# Density and lattice parameter a for crystals of space group I-42d

The calculations covered 6 crystals of space group I-42d. They were done in the unnamed plane-wave code with HISS+SOC. The table records the density and lattice parameter a for each.

<table>
<tr><th>crystal</th><th>density (g/cm³)</th><th>a (Å)</th></tr>
<tr><td>LiGaSe2</td><td>4.23</td><td>5.848</td></tr>
<tr><td>LiGaS2</td><td>2.96</td><td>5.551</td></tr>
<tr><td>CuBSe2</td><td>5.74</td><td>5.307</td></tr>
<tr><td>MgGeP2</td><td>3.04</td><td>5.740</td></tr>
<tr><td>GaCuS2</td><td>4.39</td><td>5.344</td></tr>
<tr><td>GeSe2</td><td>4.59</td><td>5.921</td></tr>
</table>

The lattice parameter a was largest for GeSe2 (5.921 Å) and smallest for CuBSe2 (5.307 Å). Knowing the lattice parameter a did not help to predict the density here. The two were not clearly related.